# The volume per atom and density of crystals that contain antimony from calculation

The following table gives 17 crystals that contain antimony together with their volume per atom and density, as obtained from PBE calculations run in the unnamed code.

```
crystal      structure  volume per atom (Å³)  density (g/cm³)
Re2Sb3           P-3m1                  20.9             11.7
Sb2S            P6/mmm                  26.4              5.8
GaSbTe4         P4/mmm                  62.5              3.1
Cu2Sb3          P6/mmm                  28.2              5.8
Sb2C3            P-3m1                  14.3              6.5
Ga5Sb2As3        I-4m2                  26.1              5.2
Sb4C3            F-43m                  37.8              3.3
MnSb         rock salt                  21.6              6.8
B2SbI3           P-6m2                  29.4              4.9
SbP        zinc blende                  31.7              4.0
In4SbAs3         I-42m                  31.2              5.4
Ge2Sb2O         I4/mmm                  23.0              5.9
Ca2Sb3            R-3c                  35.1              4.2
SbSe2         fluorite                  27.5              5.6
Sc3B2Sb         P4/mmm                  27.0              2.9
Sn2Sb3            R-3c                  35.0              5.7
HfAu3Sb          Pm-3m                  27.9             10.6
```

Of all the crystals in the table, Re2Sb3 has the highest density, at 11.7 g/cm³, and Sc3B2Sb the lowest density, at 2.9 g/cm³. Crystals with a higher density tend to have a smaller volume per atom, although the trend is not strict. One exception is worth pointing out: Sn2Sb3 has a higher density than Sc3B2Sb (5.7 g/cm³ against 2.9 g/cm³), but its volume per atom is larger, 35.0 Å³ compared with 27.0 Å³. At first sight it may seem odd that Sn2Sb3 is denser than Sc3B2Sb even though it has the larger volume per atom. The explanation is that its atoms are heavier on average, 121 u against 46 u, and density is the mean atomic mass divided by the volume per atom.